## Crystals of three elements: minimum direct gaps

For 16 crystals of three elements, I calculated the minimum direct gaps with G0W0@HSE06, using VASP 6.6.1. The values are collected below. These values refer to structures relaxed beforehand with HSE06. Unlike the other columns, the mean atomic mass is taken from the formula rather than from any calculation.

```
crystal	minimum direct gap (eV)	mean atomic mass (u)
AgInTe2 (I-42d)	1.09	119.47
TiPbS3 (P4mm)	1.82	70.25
Mg4Te3S (Cm)	3.36	64.01
CaAg2S2 (P-3m1)	2.12	63.99
CuInS2 (I-42d)	1.04	60.62
PbTiO3 (P4mm)	4.46	60.61
NbTlO4 (P2/c)	4.11	60.21
W3MoO12 (I4mm)	1.44	52.47
SiPbO4 (F-43m)	4.50	49.88
HfSiO4 (F-43m)	7.61	45.10
InBN2 (R3m)	2.31	38.41
HfSi5N8 (I-4)	5.25	30.78
LiNbO3 (R3c)	5.73	29.57
Al3BP4 (Amm2)	2.11	26.96
TiSiO4 (F-43m)	7.87	23.32
SiC2N4 (Pn-3m)	6.56	15.45
```

There is a general tendency for the minimum direct gap to be smaller in crystals whose mean atomic mass is higher, with some departures. Compare Mg4Te3S with W3MoO12. The mean atomic mass is 64.01 u for Mg4Te3S and 52.47 u for W3MoO12, so it is higher for Mg4Te3S, yet the minimum direct gap of Mg4Te3S, 3.36 eV, is larger than the 1.44 eV of W3MoO12. A comparison of PbTiO3 with Al3BP4 also runs against the trend. With 60.61 u against 26.96 u, PbTiO3 has the higher mean atomic mass, but its minimum direct gap of 4.46 eV is larger than that of Al3BP4, which is 2.11 eV. CuInS2 and PbTiO3 have nearly the same mean atomic mass (60.62 u and 60.61 u), but clearly different minimum direct gaps (1.04 eV and 4.46 eV). Averaged over the 5 crystals that contain silicon, the minimum direct gap is 6.36 eV. For the rest of the table the mean is 2.69 eV.